This table holds calculated values of the maximum gap near the Fermi level and distance to the site's neighbours for 8 magnesium-doped crystals. The calculations were done in the unnamed code at the r2SCAN level.

```
crystal	crystal structure	defect	max. gap near the Fermi level (eV)	mean distance to neighbours (Å)
ZrO2	P2_1/c	Mg-doped, cell of 24 atoms	3.353	2.180
GaN	zinc blende	Mg-doped, cell of 32 atoms	2.260	2.039
PbTiO3	P4mm	Mg-doped, cell of 40 atoms	2.242	2.039
Hf3N4	I-43d	Mg-doped, cell of 56 atoms	1.517	2.370
GaIn2P3	Imm2	Mg-doped, cell of 30 atoms	1.382	2.516
In6AsP5	C222	Mg-doped, cell of 24 atoms	0.996	2.543
GaCuTe2	I-42d	Mg-doped, +2% biaxial strain in the (001) plane, cell of 32 atoms	0.640	2.771
AlGa2In5Sb8	Amm2	Mg-doped, cell of 32 atoms	0.266	2.789
```

Mg-doped ZrO2 has the largest maximum gap near the Fermi level of the table, 3.353 eV. At the other end is Mg-doped AlGa2In5Sb8, with 0.266 eV. Crystals with a larger maximum gap near the Fermi level mostly have a smaller distance to the site's neighbours, although this is a tendency rather than a strict rule. An exception appears with Mg-doped ZrO2 and Mg-doped PbTiO3. The distance to the site's neighbours of Mg-doped ZrO2 is larger (2.180 Å, against 2.039 Å for Mg-doped PbTiO3), even though Mg-doped ZrO2 has the larger maximum gap near the Fermi level (3.353 eV, against 2.242 eV).